**Films with (11-20) faces: electron affinity, ionisation energy and band gap**

The table lists the electron affinity, ionisation energy and band gap of 16 films with (11-20) faces, calculated with r2SCAN in GPAW.

```
crystal          crystal structure             film  electron affinity (eV)  ionisation energy (eV)  band gap (eV)
SrAlSnH(11-20)                P3m1            4.5 Å                   3.330                   3.845            0.5
CaAgAs(11-20)             P6_3/mmc            4.4 Å                   3.409                   4.140            0.7
AlSb(11-20)               wurtzite            6.5 Å                   4.459                   5.316            0.9
Ge3Sn(11-20)                   R3m  6.3 Å, H-capped                   3.424                   4.737            1.3
In3AsP2(11-20)                P3m1            8.4 Å                   3.898                   5.346            1.4
AlInAs2(11-20)                P3m1            8.3 Å                   3.726                   5.534            1.8
CsLuS2(11-20)                 R-3m            5.9 Å                   1.802                   4.005            2.2
CdZnS2(11-20)                  R3m            9.9 Å                   3.897                   6.215            2.3
Zn2CdSe3(11-20)               P3m1            4.1 Å                   3.444                   6.061            2.6
InAgSe2(11-20)                R-3m            3.9 Å                   3.457                   6.194            2.7
MgCdSeS(11-20)                P3m1            6.2 Å                   3.453                   6.215            2.8
NaYS2(11-20)                  R-3m            7.9 Å                   2.373                   5.209            2.8
Si3Sn(11-20)                  P3m1  4.0 Å, H-capped                   2.631                   5.655            3.0
PbSbAsO6(11-20)               P312            7.8 Å                   4.342                   7.477            3.1
Zn2BeS3(11-20)                P3m1            7.3 Å                   2.927                   6.479            3.6
Li2HCl(11-20)                 R-3m            5.0 Å                   1.392                   5.347            4.0
```

As a rule, a larger band gap goes with a higher ionisation energy, though not in every case. Compare Li2HCl(11-20) (band gap 4.0 eV, ionisation energy 5.347 eV) with CdZnS2(11-20) (band gap 2.3 eV, ionisation energy 6.215 eV). The band gap is larger for Li2HCl(11-20), but the ionisation energy is lower, contrary to the tendency.